**Mean nearest-neighbour distance and work function of films with (100) faces that contain oxygen: calculated values**

For 16 films with (100) faces that contain oxygen, the mean nearest-neighbour distance and work function were calculated with PBE using SIESTA, and the values are given below.

| crystal | crystal structure | film | mean nearest-neighbour distance (Å) | work function (eV) |
|---|---|---|---|---|
| VO2(100) | – | 9 Å, O at the surface | 1.844 | 5.733 |
| V2SO3(100) | – | 9 Å, S at the surface | 1.922 | 5.884 |
| TiNbO4(100) | Cmmm | 9.9 Å | 1.938 | 4.794 |
| RuO2(100) | – | 11 Å, O at the surface | 1.941 | 5.718 |
| V2SeO3(100) | – | 9 Å, Se at the surface | 1.951 | 5.347 |
| IrO2(100) | – | 11 Å, O at the surface | 1.971 | 6.070 |
| SrCu2O3(100) | Cmmm | 4.0 Å | 1.975 | 4.402 |
| NbWO4(100) | Cmmm | 14.1 Å | 1.981 | 4.643 |
| Ru5S2O8(100) | – | 11 Å, S at the surface | 1.988 | 5.426 |
| Ir5S2O8(100) | – | 11 Å, S at the surface | 2.010 | 5.395 |
| Ir5Se2O8(100) | – | 11 Å, Se at the surface | 2.028 | 5.093 |
| Ba2CuO3(100) | Immm | 7.6 Å | 2.159 | 1.121 |
| CaSc2CO2(100) | I4/mmm | 5.9 Å | 2.164 | 1.534 |
| Ba6Ca4Pd5O15(100) | – | 10 Å, Ca at the surface | 2.195 | 3.084 |
| Ba6Sr4Pd5O15(100) | – | 10 Å, Sr at the surface | 2.210 | 2.410 |
| Ba6Pd5Pb4O15(100) | – | 10 Å, Pb at the surface | 2.213 | 3.966 |

Crystals with a larger work function tend to have a smaller mean nearest-neighbour distance. An exception is found in Ru5S2O8(100) and TiNbO4(100): the work function of Ru5S2O8(100) is larger (5.426 eV against 4.794 eV), yet its mean nearest-neighbour distance is larger (1.988 Å against 1.938 Å). A further exception is found for Ba6Pd5Pb4O15(100) and Ba2CuO3(100): the work function of Ba6Pd5Pb4O15(100) is larger (3.966 eV against 1.121 eV), yet its mean nearest-neighbour distance is larger (2.213 Å against 2.159 Å). The largest work function in the table is found for IrO2(100) (6.070 eV), the smallest for Ba2CuO3(100) (1.121 eV). For the 4 entries that contain barium, the mean work function comes to 2.645 eV. The other entries give a mean of 5.003 eV.